The following table covers 8 films that contain phosphorus and gives their electron affinity, minimum direct gap and mean nearest-neighbour distance as calculated with PBE in VASP.

```
crystal,crystal structure,film,electron affinity (eV),minimum direct gap (eV),mean nearest-neighbour distance (Å)
K3P(0001),P6_3/mmc,15.2 Å,1.9,0.334,3.3502
SrCa2BiP(110),P4/mmm,6.1 Å,3.3,0.887,2.9150
Na3P(0001),P6_3/mmc,17.5 Å,2.2,0.447,2.8976
BaCd2P2(10-11),P-3m1,6.9 Å,2.6,1.071,2.7415
Al2AsP(11-20),R3m,13.9 Å,4.5,1.297,2.3896
Al3GaAs3P(010),Cm,4.0 Å,3.7,2.044,2.3714
Al4AsP3(010),Cm,5.9 Å,5.1,0.396,2.3675
AlGaPN(11-20),P3m1,5.3 Å,4.4,1.160,1.9848
```

K3P(0001) tops the table in mean nearest-neighbour distance with 3.3502 Å. AlGaPN(11-20) sits at the bottom with 1.9848 Å. Crystals with a larger electron affinity mostly have a smaller mean nearest-neighbour distance. Compare SrCa2BiP(110) and Na3P(0001). The electron affinity of SrCa2BiP(110) is larger, 3.3 eV against 2.2 eV, yet its mean nearest-neighbour distance of 2.9150 Å is larger than the 2.8976 Å of Na3P(0001).